The maximum shift of a host atom and defect formation energy of 10 point defects in crystals that contain gallium were obtained from PET-OMat-S calculations performed with UPET and are collected in the table.

| crystal | crystal structure | defect | max. shift of a host atom (Å) | defect formation energy (eV) |
|---|---|---|---|---|
| AlGaIn2P4 | P3m1 | Ga interstitial, cell of 33 atoms | 2.82 | 1.98 |
| Ga2AsP | P-4m2 | P interstitial, cell of 33 atoms | 1.10 | 2.88 |
| Ga2SbAs | R3m | H interstitial, cell of 33 atoms | 0.48 | 1.01 |
| Ga2CdO4 | spinel | H interstitial, cell of 29 atoms | 0.47 | 1.28 |
| Al2GaInO6 | R3 | Al vacancy (site 1 of 2), cell of 39 atoms | 0.41 | 11.34 |
| GaAl3N4 | P3m1 | Al vacancy (site 2 of 3), cell of 31 atoms | 0.23 | 8.95 |
| AlGaIn2N4 | P3m1 | In-on-Ga antisite (site 2 of 2), cell of 48 atoms | 0.17 | 0.92 |
| GaIn2Sb2As | Pmn2_1 | Sb-on-As antisite, cell of 24 atoms | 0.16 | 0.31 |
| Al2Ga2SbN3 | Pm | Ga vacancy (next to 1 N), cell of 31 atoms | 0.15 | 0.69 |
| Ga4In2AsP5 | Pm | Ga-on-In antisite (next to 2 As and 2 P), cell of 24 atoms | 0.15 | -0.44 |

A tendency is observed for the defect formation energy to be higher where the maximum shift of a host atom is larger. The Ga interstitial in AlGaIn2P4 goes against this: its maximum shift of a host atom is larger than that of the Al vacancy in Al2GaInO6 (2.82 Å against 0.41 Å), yet its defect formation energy is lower (1.98 eV against 11.34 eV). The mean maximum shift of a host atom is 1.36 Å for the 3 crystals that contain phosphorus and 0.30 Å for those that do not.

Neutral defects are considered, with energies referred to exchange of atoms with the pure elements.